This memo covers 12 lead-doped crystals. Their change in volume per atom and maximum atomic spin moment come from PBE calculations run in VASP 6.6.1 and are given in the table that follows.

```
crystal     crystal structure                                                                defect  change in volume (%)  max. spin moment of an atom (μB)
AlN                  wurtzite  Pb-doped, −1.5% biaxial strain in the (0001) plane, cell of 36 atoms                 2.358                               0.2
LaYAl2O6                 Imm2                                            Pb-doped, cell of 40 atoms                 6.521                               0.3
AlInP2                    R3m                                            Pb-doped, cell of 28 atoms                 1.525                               0.1
Ga6AsN5                  P31m                                            Pb-doped, cell of 36 atoms                 3.276                               0.1
AlInCu2O4                C2/m                                            Pb-doped, cell of 32 atoms                 6.559                               0.1
VInB2O6                   R-3                                            Pb-doped, cell of 40 atoms                 5.977                               1.6
Ba3ZrRu2O9           P6_3/mmc                                            Pb-doped, cell of 30 atoms                -0.195                               0.6
AlGaO3                    R3c                                            Pb-doped, cell of 40 atoms                 3.207                               0.2
In3BiO6                    R3                                            Pb-doped, cell of 30 atoms                 2.337                               0.2
AlBO3                    R-3c                                            Pb-doped, cell of 40 atoms                 7.102                               0.3
VAlO4                   I-4m2                                            Pb-doped, cell of 30 atoms                10.305                               0.1
GaAlN2                    R3m                                            Pb-doped, cell of 28 atoms                 4.302                               0.2
```

The largest change in volume per atom in the table belongs to Pb-doped VAlO4, and the smallest change in volume per atom belongs to Pb-doped Ba3ZrRu2O9. In this table, maximum atomic spin moment and change in volume per atom show no clear relation to each other.